Below are bulk modulus, shear modulus and lattice parameter a for 10 crystals of space group C222 that contain oxygen. These are calculated values, obtained with SevenNet-0 in SevenNet.

| crystal | bulk modulus (GPa) | shear modulus (GPa) | a (Å) |
|---|---|---|---|
| Ti3NbO8 | 157.49 | 37 | 5.475 |
| Zr2GeO6 | 76.78 | 16 | 6.136 |
| HfTi2NbO8 | 162.61 | 30 | 5.545 |
| Zr2HfSiO8 | 185.33 | 49 | 5.513 |
| ZrHfNb2O8 | 153.50 | 27 | 5.707 |
| Zr2HfNbO8 | 154.50 | 24 | 5.692 |
| Ta2NbVO8 | 133.72 | 29 | 5.638 |
| ZrHfGe2O8 | 166.26 | 51 | 5.516 |
| Ti3WO8 | 162.26 | 39 | 5.446 |
| MgZn3Cd2O6 | 114.56 | 32 | 4.807 |

The shear modulus and the lattice parameter a tend to move in opposite directions in this table. The tendency does not hold for ZrHfGe2O8 and MgZn3Cd2O6. Here ZrHfGe2O8 has the higher shear modulus, 51 GPa against 32 GPa, but a larger lattice parameter a, 5.516 Å against 4.807 Å. The mean lattice parameter a is 5.713 Å for crystals that contain zirconium, of which there are 5. For the rest it is 5.382 Å. The lattice parameter a ranges from 4.807 Å for MgZn3Cd2O6 to 6.136 Å for Zr2GeO6.